## Calculated effective electron masses of crystals that contain tellurium

Calculations with r2SCAN in GPAW provided the effective electron masses of the 13 crystals that contain tellurium listed here. Structural relaxation was done separately, with r2SCAN+D3(BJ), before these calculations. The column with the mean atomic mass follows from the formula alone.

| crystal | structure | electron mass (mₑ) | mean atomic mass (u) |
|---|---|---|---|
| WMoTe2S2 | Cm | 0.56 | 100 |
| AlTe | C2/m | 0.45 | 77 |
| Ga2TeSe | P3m1 | 0.14 | 87 |
| Al2TeSe | P3m1 | 0.65 | 65 |
| Al7GaTe3Se3S2 | Pm | 0.58 | 59 |
| Al5Ga3Te3Se3S2 | Pm | 0.50 | 64 |
| Al8Te3Se3S2 | Pm | 0.57 | 56 |
| Sn4TeSe4S3 | P3m1 | 0.39 | 85 |
| In2TeSe | P3m1 | 0.10 | 109 |
| GaTe | C2/m | 0.24 | 99 |
| InTe | C2/m | 0.16 | 121 |
| Ga8Te3Se3S2 | Pm | 0.19 | 78 |
| Al2Ga6TeSe7 | P3m1 | 0.46 | 72 |

In this set, In2TeSe has the smallest effective electron mass, 0.10 mₑ, and Al2TeSe the largest, 0.65 mₑ. In general, the mean atomic mass is lower where the effective electron mass is larger. WMoTe2S2 does not follow this tendency: its effective electron mass is larger than that of Ga8Te3Se3S2 (0.56 mₑ compared with 0.19 mₑ), yet its mean atomic mass is higher (100 u compared with 78 u). Al8Te3Se3S2 and Al2TeSe form another exception. Although Al2TeSe has the larger effective electron mass of the two, at 0.65 mₑ compared with 0.57 mₑ, its mean atomic mass of 65 u is higher than the 56 u of Al8Te3Se3S2. A mean effective electron mass of 0.54 mₑ is found for the 6 crystals that contain aluminium, against 0.25 mₑ for the remaining ones.